Computed change in volume per atom, density of states near the Fermi level and distance to the site's neighbours for a set of point defects in crystals that contain gold

For 12 point defects in crystals that contain gold, the change in volume per atom, density of states near the Fermi level and distance to the site's neighbours given below were obtained from r2SCAN calculations performed with VASP.

```
crystal    crystal structure                      defect  change in volume (%)  DOS within 0.4 eV of the Fermi level (states/eV per atom)  mean distance to neighbours (Å)
AuPt3                   Cmmm  Zn-doped, cell of 32 atoms                  -0.8                                                      1.020                           2.7687
Ti3Au                  Pm-3n                    8.33% Hf                   1.8                                                      0.988                           2.9958
AuPd                    R-3m  Ag-doped, cell of 32 atoms                  -0.1                                                      0.677                           2.8370
InAuSn2                P-6m2                    12.5% Zn                  -0.2                                                      0.433                           2.8904
ThAl2Au2              P4/nmm                      10% La                   0.3                                                      0.413                           3.3931
CaCdAu2              Heusler  Zn-doped, cell of 32 atoms                  -0.1                                                      0.361                           3.0357
AuSn               NiAs type                    12.5% Ag                   0.1                                                      0.356                           2.8756
InAuPd2Sn               P3m1  Cd-doped, cell of 30 atoms                   1.7                                                      0.356                           2.9186
SrAu5                 P6/mmm                      25% Cs                   1.8                                                      0.334                           3.5993
NbAu2                 P6/mmm                    8.33% Pt                  -0.7                                                      0.306                           2.8449
Ag2Au              CdI2 type                      25% In                   5.8                                                      0.272                           3.0058
AgAu                 WC type                    12.5% Cd                   0.9                                                      0.261                           2.9253
```

The data suggest that the change in volume per atom is generally larger in crystals whose distance to the site's neighbours is larger. An exception is Zn-doped CaCdAu2: its distance to the site's neighbours (3.0357 Å) is larger than that of Cd-doped InAuPd2Sn (2.9186 Å), yet its change in volume per atom (-0.1 %) is smaller than that of Cd-doped InAuPd2Sn (1.7 %). A similar distance to the site's neighbours does not imply a similar change in volume per atom, as Zn-doped CaCdAu2 (3.0357 Å, -0.1 %) and Ag2Au with 25% In (3.0058 Å, 5.8 %) show. The largest distance to the site's neighbours in the table is that of SrAu5 with 25% Cs, at 3.5993 Å, whereas Zn-doped AuPt3, at 2.7687 Å, has the smallest.